## Table: band gap and mean nearest-neighbour distance, crystals that contain zinc

The table lists band gap and mean nearest-neighbour distance for 8 crystals that contain zinc, all calculated with PBEsol in ABINIT 10.8.3.

```
crystal              band gap (eV)  mean nearest-neighbour distance (Å)
YZn (CsCl type)               0.00                                3.049
ZnHg2Te3 (P3m1)               0.00                                2.729
HfZn2 (cubic Laves)           0.00                                2.705
ZnCdSe2 (P3m1)                0.64                                2.492
ZnBeTeSe (R3m)                1.42                                2.325
Mg3ZnO4 (I4/mmm)              2.55                                2.102
Hf2ZnCdO6 (R3)                3.40                                2.048
HfZnO3 (R3c)                  3.58                                1.994
```

There is a general tendency here for a larger band gap to go with a smaller mean nearest-neighbour distance. Averaged over the 3 crystals that contain oxygen, the band gap is 3.18 eV. The remaining crystals average 0.41 eV.